Calculations with r2SCAN+rVV10 in VASP provided the electron affinity, band gap and ionisation energy of the 9 sheets that contain germanium listed here. Before these calculations, all structures had been relaxed with rev-vdW-DF2.

| crystal | form | electron affinity (eV) | band gap (eV) | ionisation energy (eV) |
|---|---|---|---|---|
| Ge2SeS | single layer | 3.28 | 1.478 | 4.76 |
| GeS | 3 layers | 3.55 | 1.576 | 5.12 |
| Sc2Ge2S5 | 2 layers | 5.02 | 1.122 | 6.14 |
| GeSnBi4Te8 | 2 layers | 4.30 | 0.753 | 5.06 |
| GeSnPCl | single layer | 4.48 | 1.275 | 5.76 |
| GeSe | 2 layers | 3.54 | 1.155 | 4.70 |
| Sc2Ge2Se5 | 2 layers | 4.92 | 1.043 | 5.97 |
| GePbO2 | 2 layers | 2.47 | 2.279 | 4.75 |
| Ge4SeS3 | single layer | 3.40 | 1.351 | 4.75 |

Of the crystals listed, GePbO2 has the largest band gap (2.279 eV) and GeSnBi4Te8 the smallest (0.753 eV). In general, the band gap is smaller where the electron affinity is larger. GeS does not follow this tendency: its electron affinity is larger than that of Ge4SeS3 (3.55 eV compared with 3.40 eV), yet its band gap is larger (1.576 eV compared with 1.351 eV).